## Calculated transverse speed of sound, longitudinal speed of sound, elastic constant C33 and Young's modulus for crystals of three elements

Below are transverse speed of sound, longitudinal speed of sound, elastic constant C33 and Young's modulus of 7 crystals of three elements. All values were calculated in LAMMPS 22 Jul 2025 with EAM.

| crystal | structure | transverse speed of sound (km/s) | longitudinal speed of sound (km/s) | C33 (GPa) | Young's modulus (GPa) |
|---|---|---|---|---|---|
| Ti2NiCu | P4/nmm | 2.4 | 5.11 | 131.4 | 99.4 |
| Fe5Co4Pd | P4/m | 2.7 | 5.58 | 221.8 | 178.6 |
| Zr2Co3Ni | R-3m | 2.8 | 5.41 | 259.4 | 170.2 |
| Fe3Co2Ni | P4/mmm | 2.7 | 5.42 | 191.7 | 158.2 |
| FeCoNi2 | I-4m2 | 2.7 | 5.32 | 190.6 | 167.3 |
| AlCu2Ag | R3m | 2.1 | 4.60 | 181.0 | 86.4 |
| Fe8Co7Pd | P4/mmm | 2.7 | 5.57 | 200.5 | 171.4 |

A higher elastic constant C33 tends to go with a higher transverse speed of sound, with some exceptions. The trend does not hold for AlCu2Ag and Ti2NiCu. AlCu2Ag has the higher elastic constant C33, 181.0 GPa against 131.4 GPa, but its transverse speed of sound is lower, 2.1 km/s against 2.4 km/s. The highest elastic constant C33 belongs to Zr2Co3Ni, at 259.4 GPa. The lowest elastic constant C33 belongs to Ti2NiCu, at 131.4 GPa.